Point defects in crystals that contain germanium: maximum shift of a host atom and defect formation energy

We calculated the maximum shift of a host atom and defect formation energy of 15 point defects in crystals that contain germanium with PBE, using VASP 6.6.1, and the results are listed below.

```
crystal     crystal structure                                                               defect  max. shift of a host atom (Å)  defect formation energy (eV)
SiGe                   Pmc2_1                 Si vacancy (next to 3 Ge and 1 Si), cell of 23 atoms                           0.46                           2.7
Ti2VGeO8                 Cmm2                            O vacancy (site 3 of 4), cell of 23 atoms                           0.43                           3.7
Mg2GeSnO6                  R3                                         Sn vacancy, cell of 39 atoms                           0.41                           9.8
Cs2TiGe3O9             P6_3/m                           O vacancy (next to 2 Ge), cell of 29 atoms                           0.28                           3.6
Cd2GeSnO6                  R3                                    Cu interstitial, cell of 41 atoms                           0.26                           2.2
Si4GeC3                 I-42m                            C vacancy (site 2 of 2), cell of 31 atoms                           0.24                           1.0
Hf2Ge                  I4/mcm  Hf vacancy, −2% biaxial strain in the (001) plane, cell of 23 atoms                           0.23                           2.8
Ru4Si3Ge                   R3           Ru vacancy (next to 1 Ge, 6 Ru and 6 Si), cell of 31 atoms                           0.20                           1.5
Zn2GeSnO6                  R3                                  Zn-on-Ge antisite, cell of 40 atoms                           0.19                           3.9
Si11Ge2Sn3                R3m          Sn-on-Ge antisite (next to 1 Si and 3 Sn), cell of 48 atoms                           0.16                           0.6
SiGeSnN4               P2_1/m                                  Ge-on-Si antisite, cell of 28 atoms                           0.16                           2.3
W2MoSi4Ge2                 Cm                  W vacancy (next to 5 Ge and 5 Si), cell of 26 atoms                           0.13                           2.1
WSiGe2O8                 Immm                                   W-on-Ge antisite, cell of 24 atoms                           0.10                           0.0
Si2GeN4                   R3m                    Si-on-Ge antisite (6-fold site), cell of 28 atoms                           0.07                          -2.8
Pt4Si3Ge3               P-6m2                           Ge vacancy (6-fold site), cell of 29 atoms                           0.05                           1.1
```

Among these crystals, the Si vacancy in SiGe has the largest maximum shift of a host atom (0.46 Å) and the Ge vacancy in Pt4Si3Ge3 the smallest (0.05 Å). If you compare pairs of crystals, the one with the larger maximum shift of a host atom mostly also has the higher defect formation energy. An example that breaks the pattern: the C vacancy in Si4GeC3 (maximum shift of a host atom 0.24 Å, defect formation energy 1.0 eV) and the Ge-on-Si antisite in SiGeSnN4 (maximum shift of a host atom 0.16 Å, defect formation energy 2.3 eV). Although the maximum shift of a host atom of the C vacancy in Si4GeC3 is larger, its defect formation energy is lower. Taking only the 9 crystals that contain silicon, the mean maximum shift of a host atom comes to 0.17 Å. The rest of the table gives 0.30 Å.

These are neutral defects. Atoms removed or added are exchanged with the pure elements, and the energies refer to that.